Listed here are 18 crystals that contain cadmium with their elastic constant C12, volume per atom and Debye temperature. The values come from calculations with PBEsol, run in VASP.

```
crystal,structure,C12 (GPa),volume per atom (Å³),elastic Debye temperature (K)
MgCdGeSnO6,R3,135.58,11.01,551
Cd3BN3,P4/mmm,95.38,13.30,301
ZnCd2N2,I4/mmm,83.26,14.47,273
CdCu2Pb,Heusler,80.45,17.69,35
ZrCd3,Cu3Au type,79.33,20.49,250
CdGeP2,I-42d,55.64,22.16,334
MgZnCd2S4,R3m,48.08,22.81,263
CdSe,wurtzite,44.78,28.25,179
CdSe,rock salt,44.72,22.37,244
Zn2Cd2TeS3,R3m,43.27,23.93,223
ZnCd2Se3,P3m1,41.33,26.23,203
CdPb2Cl6,P-31m,33.96,28.33,166
ScCdSbS,R3m,33.50,29.28,150
Mg2Cd3Se5,I-4m2,31.89,27.37,198
Cd5TeSe4,I-4m2,31.22,29.38,176
BaCd2As2,P-3m1,30.95,26.94,235
GaInCdSe4,I-4,27.05,26.44,204
Cd2HgTe3,I-4m2,24.66,34.36,151
```

- In this set the elastic constant C12 is highest for MgCdGeSnO6 (135.58 GPa) and lowest for Cd2HgTe3 (24.66 GPa).
- In most cases, a crystal whose volume per atom is larger has a lower elastic constant C12.
- Against the trend, CdPb2Cl6 combines a larger volume per atom than GaInCdSe4 (28.33 Å³ versus 26.44 Å³) with a higher elastic constant C12 (33.96 GPa versus 27.05 GPa).
- Also at odds with the tendency is CdSe (wurtzite) relative to ZnCd2Se3. Its volume per atom (28.25 Å³) is larger than that of ZnCd2Se3 (26.23 Å³), and still its elastic constant C12 (44.78 GPa) is higher than the value for ZnCd2Se3 (41.33 GPa).